**Table of Young's modulus and volume per atom for crystals that contain aluminium**

Listed here are 11 crystals that contain aluminium together with their Young's modulus and volume per atom, which were obtained from PBEsol calculations in VASP 6.6.1.

```
crystal     structure  Young's modulus (GPa)  volume per atom (Å³)
ScAlSb2        P4/mmm                     64                24.232
Al3CuP2Te2      P-4m2                     85                23.477
BaAlGe          P-6m2                     87                27.485
Al3In2P5          R3m                    101                22.327
Al2BSbAs2       I-4m2                    101                21.517
Al2GaSbP2          Cm                    102                22.920
AlGaS3            R-3                    105                17.511
AlPt             Pnma                    162                15.133
VAl              Cmmm                    212                13.852
Al3Ru2         I4/mmm                    285                13.464
AlOs        CsCl type                    334                13.431
```

The lowest Young's modulus is found for ScAlSb2 (64 GPa), the highest Young's modulus for AlOs (334 GPa). Moving to entries with a higher Young's modulus, one usually finds that the volume per atom is smaller. This does not hold for Al2GaSbP2 compared with Al2BSbAs2. With a higher Young's modulus, 102 GPa versus 101 GPa, Al2GaSbP2 nonetheless has a larger volume per atom, 22.920 Å³ versus 21.517 Å³.